# A look at electron affinity, ionisation energy and band gap in films with (100) faces

Here are 10 films with (100) faces with their electron affinity, ionisation energy and band gap. Every value comes from a PBE+D3(BJ) calculation run in VASP 6.6.1. These calculations start from structures that had already been relaxed with another method, PBEsol.

| crystal | crystal structure | film | electron affinity (eV) | ionisation energy (eV) | band gap (eV) |
|---|---|---|---|---|---|
| SrCdSbF(100) | P4/nmm | 4.4 Å | 3.210 | 3.586 | 0.376 |
| NaZnP(100) | P4/nmm | 6.0 Å | 3.359 | 3.825 | 0.466 |
| Rb2S3(100) | Cmc2_1 | 3.7 Å | 2.887 | 4.566 | 1.679 |
| Al4N3F3(100) | C2 | 16.2 Å | 3.085 | 4.762 | 1.677 |
| AlIn2As3(100) | Imm2 | 8.4 Å | 3.890 | 5.045 | 1.154 |
| ZnCd2SeS2(100) | Imm2 | 6.1 Å | 3.941 | 5.799 | 1.858 |
| LiCuS2(100) | Pnnm | 11.7 Å | 5.205 | 5.851 | 0.646 |
| Ga2InN3(100) | Cmc2_1 | 14.9 Å | 4.841 | 6.038 | 1.197 |
| BeO(100) | P4_2/mnm | 11.5 Å | 1.087 | 6.926 | 5.839 |
| SiO2(100) | P4_32_12 | 5.0 Å | 2.775 | 8.550 | 5.776 |

No crystal in the table exceeds the band gap of BeO(100), at 5.839 eV, and none falls below that of SrCdSbF(100), at 0.376 eV. Look down the table and a trend appears: crystals whose ionisation energy is higher usually have a band gap that is larger. Compare LiCuS2(100) with Rb2S3(100). LiCuS2(100) has a higher ionisation energy, 5.851 eV against 4.566 eV, and still its band gap, at 0.646 eV, is smaller than that of Rb2S3(100), at 1.679 eV.